For 7 point defects in crystals that contain silicon, the change in volume per atom, maximum gap near the Fermi level and distance to the site's neighbours were calculated with r2SCAN in the unnamed plane-wave code and are given in the table.

<table>
<tr><th>crystal</th><th>crystal structure</th><th>defect</th><th>change in volume (%)</th><th>max. gap near the Fermi level (eV)</th><th>mean distance to neighbours (Å)</th></tr>
<tr><td>Mg2Si</td><td>antifluorite</td><td>Sb-doped, cell of 48 atoms</td><td>1.088</td><td>0.390</td><td>2.906</td></tr>
<tr><td>ZnSiP2</td><td>I-42d</td><td>Sb-doped, cell of 32 atoms</td><td>2.769</td><td>1.114</td><td>2.557</td></tr>
<tr><td>Si</td><td>diamond</td><td>Ru-doped, cell of 54 atoms</td><td>-0.205</td><td>0.567</td><td>2.321</td></tr>
<tr><td>SiC</td><td>zinc blende</td><td>Cd-doped, cell of 54 atoms</td><td>1.851</td><td>0.756</td><td>2.157</td></tr>
<tr><td>Zn2SiO4</td><td>I-42d</td><td>In-doped, cell of 42 atoms</td><td>2.389</td><td>2.882</td><td>2.131</td></tr>
<tr><td>MgSiO3</td><td>R-3</td><td>Sb-doped, cell of 40 atoms</td><td>4.402</td><td>3.234</td><td>2.074</td></tr>
<tr><td>SiO2</td><td>C2/c</td><td>Ge-doped, cell of 24 atoms</td><td>2.092</td><td>5.921</td><td>1.727</td></tr>
</table>

Of all entries, Sb-doped MgSiO3 has the largest change in volume per atom, at 4.402 %, and Ru-doped Si the smallest, at -0.205 %. As a rule, a larger change in volume per atom goes with a larger maximum gap near the Fermi level, though not in every case.

The tendency fails for Sb-doped ZnSiP2 and Ge-doped SiO2. Although Sb-doped ZnSiP2 has the larger change in volume per atom (2.769 % against 2.092 %), its maximum gap near the Fermi level is smaller (1.114 eV against 5.921 eV). The 3 crystals that contain oxygen have a mean change in volume per atom of 2.961 %, the others one of 1.376 %.